The table below lists the density of states near the Fermi level, surface energy and mean nearest-neighbour distance of 11 films with (001) faces that contain palladium, which we calculate with PBEsol in VASP.

| crystal | crystal structure | film | DOS within 0.2 eV of the Fermi level (states/eV per atom) | surface energy (J/m²) | mean nearest-neighbour distance (Å) |
|---|---|---|---|---|---|
| Pd3B(001) | Pnma | 7.2 Å | 0.353 | 1.7 | 2.074 |
| PdSeS(001) | P2_1/c | 8.7 Å | 0.305 | 0.6 | 2.267 |
| NiPdSi2(001) | P2_1 | 13.9 Å | 0.399 | 0.8 | 2.394 |
| PdSi(001) | Pmmn | 10.0 Å | 0.216 | 1.2 | 2.427 |
| PdPtAs4(001) | P2_1/c | 9.0 Å | 0.422 | 1.1 | 2.437 |
| NbPdSi(001) | Pnma | 11.1 Å | 0.673 | 2.5 | 2.501 |
| Ni2PdSb4(001) | C2/m | 5.3 Å | 0.364 | 0.4 | 2.574 |
| Pd(001) | Fd-3m | 6.6 Å | 1.715 | 1.8 | 2.590 |
| PdSn4(001) | Ccce | 6.4 Å | 0.478 | 0.8 | 2.638 |
| Pd2Pt3(001) | C2/m | 8.7 Å | 1.746 | 2.0 | 2.676 |
| AuPd2(001) | Cmcm | 7.9 Å | 1.317 | 1.7 | 2.739 |

Of all crystals in the table, Pd2Pt3(001) has the highest density of states near the Fermi level (1.746 states/eV per atom) and PdSi(001) the lowest (0.216 states/eV per atom). As a rule, where the density of states near the Fermi level is higher, the mean nearest-neighbour distance is larger too. One departure is seen for Pd3B(001), whose density of states near the Fermi level of 0.353 states/eV per atom is higher than the 0.216 states/eV per atom of PdSi(001), while its mean nearest-neighbour distance of 2.074 Å is smaller than the 2.427 Å of PdSi(001). A further case is PdPtAs4(001), which has a higher density of states near the Fermi level than Ni2PdSb4(001) (0.422 states/eV per atom and 0.364 states/eV per atom) but a mean nearest-neighbour distance that is smaller than the one for Ni2PdSb4(001) (2.437 Å versus 2.574 Å).